## Computed minimum direct gap and mean nearest-neighbour distance across sheets that contain antimony

For this table we calculated the minimum direct gap and mean nearest-neighbour distance of 15 sheets that contain antimony, using LDA as implemented in CP2K 2026.2.

| crystal | form | minimum direct gap (eV) | mean nearest-neighbour distance (Å) |
|---|---|---|---|
| BiSbTe2Se | 3 layers | 0.24 | 2.97 |
| B2SbN | single layer | 0.24 | 1.64 |
| Sb2Te3 | 3 layers | 0.26 | 3.02 |
| BiSbS3 | 3 layers | 0.32 | 2.72 |
| Bi2Sb2Te5S | 2 layers | 0.46 | 2.97 |
| Bi2Sb2Te5Se | 2 layers | 0.47 | 2.95 |
| InSbTe2Se | 2 layers | 0.69 | 2.89 |
| BiSbTeSe2 | parallel, Se over Se | 0.80 | 2.88 |
| Sb4Te3Se3 | single layer | 0.91 | 2.90 |
| GeBiSbS4 | single layer | 0.97 | 2.67 |
| CuSbPCl | single layer | 1.08 | 2.47 |
| ScSb3Te5Se | single layer | 1.10 | 2.86 |
| BiSbN2F2 | single layer | 1.95 | 2.08 |
| SbI3 | 2 layers | 2.02 | 3.00 |
| SbTeCl | single layer | 2.04 | 2.87 |

If you sort by mean nearest-neighbour distance, Sb2Te3 comes out on top with 3.02 Å, while B2SbN sits at the bottom with 1.64 Å. If you compare minimum direct gap with mean nearest-neighbour distance row by row, no consistent trend shows up.